We calculated the maximum zone-centre phonon frequency without LO shift, volume per atom and minimum optical phonon frequency of 11 crystals that contain fluorine with SevenNet-0 in SevenNet. The results are collected in the table below.

```
crystal,"max. phonon at Γ, no LO shift (cm⁻¹)",volume per atom (Å³),min. optical phonon at Γ (cm⁻¹)
SmYO2F2 (R3m),444,14.0,109.00
NdCN2F (Cmcm),2043,13.0,84.95
LaH2F (P6/mmm),1177,17.6,54.11
Li2AgF6 (P-42_1m),474,12.5,21.34
Li2TaNbP2F2 (P-6m2),501,13.6,-88.66
KGaF4 (I4/mcm),576,15.7,-96.71
MgCuNF (P3m1),737,13.7,-124.75
Tl2SnPbF6 (P4/mmm),368,21.8,-135.25
Au2O3F (R-3m),521,15.5,-147.56
LiAlF4 (R-3m),709,9.5,-162.87
HfGe3F10 (Pmmm),511,12.3,-278.33
```

There is no clear trend linking the volume per atom to the minimum optical phonon frequency in this set of crystals. The largest volume per atom in the table belongs to Tl2SnPbF6 (21.8 Å³), and the smallest to LiAlF4 (9.5 Å³). In the table of phonon frequencies, a negative value stands for an imaginary frequency. An imaginary frequency means that the structure is not stable in this form.